This memo covers 6 films with (110) faces. For each one the table gives the maximum atomic spin moment and density of states near the Fermi level, calculated with optB88-vdW in SIESTA 5.4.2. All structures used here had already been relaxed with PBE.

```
crystal       crystal structure    film  max. spin moment of an atom (μB)  DOS within 0.2 eV of the Fermi level (states/eV per atom)
Co2RhRu(110)             P4/mmm   7.4 Å                              1.50                                                        1.7
Fe(110)                     bcc  16.0 Å                              2.62                                                        1.0
MnFeNi2(110)               Pmmm   6.3 Å                              3.88                                                        0.9
FeRh(110)             CsCl type   4.3 Å                              3.26                                                        0.8
Al2CoRh(110)             P4/mmm   6.2 Å                              0.15                                                        0.6
MnAl2Cu(110)             P4/mmm   6.0 Å                              3.06                                                        0.5
```

Maximum atomic spin moment and density of states near the Fermi level do not appear to be related in any obvious way here. I split the table into the 3 crystals that contain iron and the remainder. The mean maximum atomic spin moment is 3.25 μB in the first group and 1.57 μB in the second. Of all entries, MnFeNi2(110) shows the largest maximum atomic spin moment (3.88 μB), while Al2CoRh(110) shows the smallest maximum atomic spin moment (0.15 μB).